Using PBE+D3(BJ) in CP2K 2026.2, we calculated the volume per atom and minimum direct gap of 18 crystals that contain oxygen, and the results are listed below. For mean atomic mass, the formula is all that is needed, so this column is not a calculated property.

```
crystal,volume per atom (Å³),minimum direct gap (eV),mean atomic mass (u)
AlHO2 (Pnnm),6.967,6.1,15.0
AlHO2 (Pmn2_1),7.075,6.0,15.0
BPO4 (I222),11.829,6.3,17.6
Al2O3 (Ia-3),8.855,5.5,20.4
ZnSiO3 (R-3),9.183,3.9,28.3
KNa2CuO2 (I4mm),16.849,2.1,30.1
SnSiO4 (I-4),17.267,3.5,35.1
Ge2N2O (Cmc2_1),13.862,2.9,37.9
CsSbH2O4 (P2_1),17.996,2.8,40.1
ZnO (zinc blende),12.145,0.7,40.7
Zn2Sn3O8 (C2/m),12.849,1.2,47.3
K3IO (Pm-3m),29.403,1.1,52.0
KLuSn2O6 (P4/mmm),13.308,1.6,54.7
Ca4Sb2O (I4/mmm),25.041,1.1,60.0
LaAgO2 (R-3m),19.581,3.2,69.7
LaAgSO (P4/nmm),18.440,1.4,73.7
Sr2TeO (R-3m),25.641,1.1,79.7
Ba8Bi4H2O (I4/mmm),35.680,0.5,130.2
```

For minimum direct gap, the extremes are BPO4 (6.3 eV), with the largest value, and Ba8Bi4H2O (0.5 eV), with the smallest value. A larger minimum direct gap mostly comes with a lower mean atomic mass in this table, though not in every case. Exceptions exist. Take LaAgO2: its minimum direct gap, 3.2 eV, is larger than that of ZnO, 0.7 eV. Yet its mean atomic mass, 69.7 u, is higher than that of ZnO, 40.7 u. Calculations of this kind say nothing about whether all these crystals can be made. Some of them exist only as predictions.